Using Quantum ESPRESSO 7.5 with PBE, we calculated the mean nearest-neighbour distance, work function, surface energy and density of states near the Fermi level for 18 films with (11-20) faces. The table shows what came out.

```
crystal           crystal structure   film  mean nearest-neighbour distance (Å)  work function (eV)  surface energy (J/m²)  DOS within 0.2 eV of the Fermi level (states/eV per atom)
HfNbC2(11-20)                 P-6m2  8.0 Å                                2.177               3.769                    3.3                                                        0.5
TiNbCN(11-20)                   R3m  6.2 Å                                2.050               3.760                    2.8                                                        0.4
ZrHfTi2N4(11-20)               R-3m  4.7 Å                                2.098               3.268                    2.7                                                        0.6
TiWN(11-20)                    P3m1  6.0 Å                                2.016               3.560                    2.6                                                        0.7
Nb2MoCN2(11-20)               P-6m2  4.4 Å                                2.088               3.945                    2.6                                                        0.8
Nb2AlC(11-20)              P6_3/mmc  6.2 Å                                2.255               3.557                    2.6                                                        0.7
Hf3N2(11-20)                   R-3m  8.0 Å                                2.152               3.272                    2.4                                                        0.6
NbP(11-20)                  WC type  6.7 Å                                2.482               4.056                    2.3                                                        0.7
MoSiC2(11-20)                   R3m  9.3 Å                                1.903               4.582                    1.8                                                        0.5
Nb3VC2N2(11-20)               P-6m2  3.6 Å                                1.997               3.395                    1.7                                                        0.9
AlCu(11-20)                 WC type  7.0 Å                                2.500               4.152                    1.1                                                        0.3
Si3C(11-20)                     R3m  5.1 Å                                1.985               5.022                    1.0                                                        0.4
CoAuSi4(11-20)                 R-3m  7.8 Å                                2.319               4.875                    1.0                                                        0.4
LuSi2(11-20)                 P6/mmm  6.1 Å                                2.562               4.075                    0.6                                                        0.4
Ag2F(11-20)               CdI2 type  4.6 Å                                2.440               4.433                    0.6                                                        0.2
GaInP2(11-20)                  R-3m  7.6 Å                                2.455               4.844                    0.4                                                        0.3
PdSe(11-20)               NiAs type  3.9 Å                                2.508               4.716                    0.4                                                        1.0
Si2GeC(11-20)                  P3m1  8.7 Å                                2.068               4.448                    0.2                                                        0.2
```

As a rule of thumb for this table, the surface energy is lower in crystals whose work function is larger. Not every pair fits. HfNbC2(11-20) has a work function of 3.769 eV and Hf3N2(11-20) one of 3.272 eV, so the work function of HfNbC2(11-20) is larger, but the surface energy of HfNbC2(11-20) is higher: 3.3 J/m², compared with 2.4 J/m² for Hf3N2(11-20).